### The longitudinal speed of sound, Debye temperature, maximum zone-centre phonon frequency without LO shift and elastic constant C33 of some crystals that contain vanadium

The table gives calculated values for 11 crystals that contain vanadium. It shows the longitudinal speed of sound, Debye temperature, maximum zone-centre phonon frequency without LO shift and elastic constant C33. We used MACE-MPA-0 in MACE for all of them.

| crystal | longitudinal speed of sound (km/s) | elastic Debye temperature (K) | max. phonon at Γ, no LO shift (cm⁻¹) | C33 (GPa) |
|---|---|---|---|---|
| TaVWSi6 (I4mm) | 7.2 | 582.67 | 390.8 | 522 |
| VSiO4 (I4_1md) | 9.8 | 865.20 | 788.0 | 546 |
| VBeN2 (P6_3/mmc) | 8.8 | 742.57 | 651.8 | 502 |
| HfVO4 (I4_1md) | 6.7 | 522.90 | 760.9 | 342 |
| NbVBC (R3m) | 8.8 | 761.87 | 637.0 | 462 |
| HfVC (P3m1) | 4.9 | 354.28 | 471.8 | 297 |
| Nb4VN5 (I4/mmm) | 7.1 | 517.24 | 498.2 | 424 |
| TiVCrN3 (P3m1) | 8.0 | 682.17 | 508.5 | 381 |
| VSiGe (P4mm) | 6.7 | 547.95 | 370.5 | 305 |
| VGaC2 (P6_3mc) | 7.1 | 512.06 | 651.4 | 239 |
| HfV4CN4 (R3m) | 7.1 | 583.74 | 547.0 | 447 |

In the table, the elastic constant C33 ranges from 239 GPa for VGaC2 to 546 GPa for VSiO4. So VSiO4 has the highest elastic constant C33 and VGaC2 the lowest elastic constant C33. There is a trend in the table. Crystals with a higher Debye temperature tend to have a higher elastic constant C33.

NbVBC does not fit the trend when compared with TaVWSi6. It has the higher Debye temperature of the two (761.87 K and 582.67 K). However, its elastic constant C33 is lower (462 GPa and 522 GPa). Compare Nb4VN5 and VGaC2. Their Debye temperature is nearly equal, at 517.24 K and 512.06 K. Their elastic constant C33 differs clearly, at 424 GPa and 239 GPa. We cannot tell from these calculations whether every crystal here can be made. Some are only on paper.